Calculated substitution energy and change in volume per atom of sulfur-doped crystals

Using UPET with PET-OMat-S+D3(BJ), I obtained substitution energy and change in volume per atom for 10 sulfur-doped crystals. These are listed in the table.

```
crystal	crystal structure	defect	substitution energy (eV)	change in volume (%)
CdHgI4	P-4m2	S-doped, cell of 24 atoms	1.79	-3.769
KIF4	I4/mcm	S-doped, cell of 24 atoms	1.30	-2.663
MgTe	wurtzite	S-doped, cell of 36 atoms	-1.17	-2.205
RbKIBr	P4/mmm	S-doped, cell of 32 atoms	2.10	-2.137
CdTe	wurtzite	S-doped, cell of 36 atoms	-0.50	-1.730
SnPb2I4Br2	P3m1	S-doped, cell of 36 atoms	1.94	-1.687
CsK3Br4	Im-3m	S-doped, cell of 32 atoms	2.82	-0.501
KCl	rock salt	S-doped, cell of 32 atoms	3.30	1.249
HfCl4	P2/c	S-doped, cell of 30 atoms	2.67	1.371
Si3Ge3N8	Cc	S-doped, cell of 28 atoms	3.01	4.310
```

- In most cases I see a higher substitution energy go along with a larger change in volume per atom.
- S-doped MgTe and S-doped CdHgI4 are an exception. S-doped MgTe has the larger change in volume per atom (−2.205 % against −3.769 %). Yet its substitution energy is lower, at −1.17 eV against 1.79 eV.
- The mean change in volume per atom is −2.564 % for the 4 crystals that contain iodine and 0.416 % for those that do not.
- The largest change in volume per atom in the table belongs to S-doped Si3Ge3N8 (4.310 %), the smallest to S-doped CdHgI4 (−3.769 %).